The table lists 13 crystals of four elements together with their Poisson's ratio, Debye temperature and estimated Vickers hardness, calculated with MACE-MPA-0 in MACE 0.3.16.

```
crystal	Poisson's ratio	elastic Debye temperature (K)	estimated Vickers hardness (GPa)
In3SbAsP (P3m1)	0.3306	203.8	2.8
GaInSbAs (Pmm2)	0.2999	217.5	3.3
Si2Ge3Sn2C (Pmm2)	0.3650	221.7	2.6
AlGa3InSb5 (Imm2)	0.2872	227.2	3.6
Ga3In5Sb4P4 (Pm)	0.3106	233.4	3.5
Al2In5As5P2 (R3m)	0.3206	256.1	3.8
AlGa2SbAs2 (Pm)	0.2875	276.5	4.3
AlIn2As2P (Imm2)	0.3157	276.8	4.2
AlIn2AsP2 (I-4m2)	0.3138	302.1	4.6
AlIn2P2N (Pm)	0.3261	319.9	4.7
AlGa5AsP5 (Cm)	0.3008	349.8	5.1
AlGa3P2N2 (Cm)	0.2948	410.0	6.2
AlGa3PN3 (P3m1)	0.2664	511.6	9.8
```

Of all crystals listed, AlGa3PN3 has the highest Debye temperature (511.6 K) and In3SbAsP the lowest (203.8 K). A higher Debye temperature goes, as a rule, with a higher estimated Vickers hardness. An exception is Si2Ge3Sn2C compared with In3SbAsP. Although Si2Ge3Sn2C has the higher Debye temperature, 221.7 K against 203.8 K, its estimated Vickers hardness of 2.6 GPa is lower than the 2.8 GPa of In3SbAsP.